Calculated net spin moment per atom and density of states near the Fermi level for crystals that contain copper

Listed here are 9 crystals that contain copper together with their net spin moment per atom and density of states near the Fermi level. The values come from PBE calculations run in FLEUR MaX-R8.1. The structures used here come from an earlier relaxation with PBEsol.

| crystal | structure | net moment per atom (μB) | DOS within 0.2 eV of the Fermi level (states/eV per atom) |
|---|---|---|---|
| AlCoCu | P3m1 | 0.346 | 0.83 |
| Mn2CuAgSb2 | P-4m2 | 0.000 | 0.53 |
| CoCu | Pmmn | 0.755 | 0.87 |
| Al4CoCu3 | P3m1 | 0.126 | 0.53 |
| Co3Cu3Pt2 | P4mm | 0.723 | 0.87 |
| Mg2Cu3O5 | I-4m2 | 0.000 | 0.85 |
| CoCu | Pmm2 | 0.785 | 1.07 |
| Fe2Ni2CuPt3 | Pmmm | 1.059 | 0.85 |
| CoNiCu2 | P3m1 | 0.465 | 0.66 |

As a rule, the net spin moment per atom is larger where the density of states near the Fermi level is higher, though the trend is not strict. The trend does not hold for Mg2Cu3O5 and CoNiCu2. Although Mg2Cu3O5 has a higher density of states near the Fermi level (0.85 states/eV per atom versus 0.66 states/eV per atom), its net spin moment per atom is smaller, at 0.000 μB compared with 0.465 μB.